Below are calculated values of the maximum atomic spin moment and volume per atom for 12 crystals that contain nickel. The method is PBE+U, and the program is VASP. Whether each crystal can be made is not settled by such calculations. Some of them exist only on paper.

```
crystal       structure  max. spin moment of an atom (μB)  volume per atom (Å³)
Li3CrNi4O8         C2/m                              2.26                   9.0
NaSrNiF6          P-31c                              2.34                  15.0
Rb3Fe2NiF9     P6_3/mmc                              3.77                  15.4
Ba2NiSn2O7           P1                              1.80                  18.7
ScNb2Ni2O9       Cmc2_1                              1.66                  12.7
CdNi3Sn4O12        Im-3                              1.78                  11.8
Rb2Ni3CuF12        R-3m                              1.66                  14.9
Sc2MnNiO6        P2_1/c                              3.13                  10.2
NiAgPbO4           Imma                              1.67                  13.5
Eu2In16NiPt6       Cmmm                              6.73                  22.7
EuNi9As5       P6_3/mmc                              6.73                  14.7
MnNi6O8           Fm-3m                              3.12                   9.9
```

In this table, the maximum atomic spin moment and the volume per atom show no clear relation. Ba2NiSn2O7 and CdNi3Sn4O12 are close in maximum atomic spin moment (1.80 μB, 1.78 μB). They differ clearly in volume per atom (18.7 Å³, 11.8 Å³).